## Crystals of three elements and their effective electron mass, effective hole mass and band gap

Below are 13 crystals of three elements. Their effective electron mass, effective hole mass and band gap were calculated with r2SCAN. The program was Quantum ESPRESSO 7.5. The atomic positions and cells had already been relaxed with PBEsol.

```
crystal         structure  electron mass (mₑ)  hole mass (mₑ)  band gap (eV)
CsMgF3   cubic perovskite               0.437            1.30          8.033
Y2Si2O7            P2_1/m               0.473            4.15          5.886
LiTaO3                R-3               2.845            1.72          4.619
RbLi3I4             Pm-3m               0.339            0.80          4.181
Rb3LiI4             Pm-3m               0.397            1.07          4.012
Ca3PF3              Pm-3m               0.653            0.51          2.717
LiNbCl6               R-3               1.670            1.55          2.465
ScAlP2               P3m1               0.772            2.12          1.991
KLiS2                P3m1               0.637            1.23          1.734
HfPtSi       half-Heusler               1.110            0.42          1.554
Y2Mn2O7             Fd-3m               0.933            1.71          1.550
CrAuS2               R-3m               0.551            0.49          1.047
TaAlC2             P6_3mc               0.422            0.70          0.753
```

No crystal in the table has an effective electron mass above that of LiTaO3, which is 2.845 mₑ. No crystal has one below that of RbLi3I4, which is 0.339 mₑ. For these crystals, knowing the effective electron mass does not help to guess the effective hole mass. The mean effective electron mass is 1.417 mₑ for the 3 crystals that contain oxygen. It is 0.699 mₑ for the others.